### A survey of crystals of space group P-4m2 that contain phosphorus by calculated volume per atom and density

The table below collects the calculated volume per atom and density of 14 crystals of space group P-4m2 that contain phosphorus, obtained with PET-MAD-S 1.6 in UPET. Only the mean atomic mass was not calculated, since it follows directly from the formula.

| crystal | volume per atom (Å³) | mean atomic mass (u) | density (g/cm³) |
|---|---|---|---|
| Al2AsP | 21.70 | 40 | 3.058 |
| B2PN | 8.79 | 17 | 3.144 |
| ScGaP2 | 23.08 | 44 | 3.177 |
| Al4As3P | 22.31 | 45 | 3.384 |
| YGaP2 | 25.54 | 55 | 3.585 |
| GaSbP2 | 24.72 | 63 | 4.256 |
| GaIn2BP4 | 20.31 | 54 | 4.435 |
| Mg2PbP2 | 22.19 | 64 | 4.757 |
| Zn3Sn2PbP6 | 23.13 | 69 | 4.946 |
| GaInAsP | 24.21 | 73 | 4.981 |
| Ga4As3P | 22.15 | 67 | 5.011 |
| In2SbP | 30.06 | 96 | 5.281 |
| In4As3P | 27.72 | 89 | 5.353 |
| Sn2PbP2 | 25.16 | 101 | 6.688 |

Crystals with a larger volume per atom mostly have a higher mean atomic mass as well. For YGaP2, the volume per atom of 25.54 Å³ exceeds the 23.13 Å³ of Zn3Sn2PbP6, yet its mean atomic mass is lower, 55 u against 69 u, contrary to the trend.